**Calculated lattice parameter a and density of crystals with the antifluorite structure**

This table lists the lattice parameter a and density of 15 crystals with the antifluorite structure, calculated with r2SCAN+rVV10 in VASP. No calculation is needed for the mean atomic mass, since the formula fixes it.

```
crystal   a (Å)  mean atomic mass (u)  density (g/cm³)
Rb2S     7.7170                 67.67              2.9
In2Sn    7.1335                116.12              6.4
Hg2Sn    6.9222                173.30             10.4
Mg2Sn    6.7517                 55.77              3.6
Ag2Te    6.6526                114.45              7.7
Ag2Sn    6.4354                111.48              8.3
Mg2Ge    6.3417                 40.41              3.2
Mg2Si    6.3185                 25.56              2.0
Al2Pd    5.8901                 53.46              5.2
Cd2C     5.8202                 78.94              8.0
Ag2O     5.6770                 77.25              8.4
Mg2C     5.4073                 20.21              2.5
Zn2C     5.1494                 47.59              6.9
Cu2O     5.0789                 47.70              7.3
Be2C     4.3257                 10.01              2.5
```

The largest lattice parameter a in the table belongs to Rb2S, at 7.7170 Å, and the smallest lattice parameter a belongs to Be2C, at 4.3257 Å. On the whole, a larger lattice parameter a goes along with a higher mean atomic mass in this table. Rb2S doesn't follow this tendency: its lattice parameter a is larger than that of Ag2Te (7.7170 Å against 6.6526 Å), yet its mean atomic mass is lower (67.67 u against 114.45 u).